### Table of gap between filled and empty levels and maximum atomic spin moment for point defects in crystals that contain zirconium

This table holds calculated values for 12 point defects in crystals that contain zirconium. It gives their gap between filled and empty levels and maximum atomic spin moment. LAK in VASP 6.6.1 was used. Relaxation of the structures was done earlier, with r2SCAN.

```
crystal,crystal structure,defect,gap between filled and empty levels (eV),max. spin moment of an atom (μB)
Zr3Sn3N8,R-3m,"Zr vacancy (6-fold site), cell of 27 atoms",0.00,0.4
Zr3HfO8,I-42m,16.7% Y,0.00,0.1
ZrTiPb2O6,I4mm,16.7% F,0.00,0.8
ZrHf2TiO8,P-42m,"Hf vacancy, cell of 23 atoms",0.00,0.6
ZrCrO3,Pnma,8.33% N,0.00,3.6
ZrHf2GeO8,I-42m,"F interstitial, cell of 25 atoms",0.02,0.2
ZrGeO4,I4_1/a,"Bi-doped, cell of 24 atoms",0.36,0.2
Zr3TiO8,I-42m,"Bi-doped, cell of 24 atoms",0.38,0.1
Zr3GeO8,I-42m,"Ta-doped, cell of 24 atoms",0.56,0.7
Zr2HfTiO8,I-4,"Sb-doped, cell of 48 atoms",0.66,0.3
ZrHf3O8,I-42m,"V-doped, cell of 24 atoms",0.76,1.0
MgZrTiO5,Amm2,5% N,1.60,0.6
```

No clear tendency connects the maximum atomic spin moment with the gap between filled and empty levels in these crystals.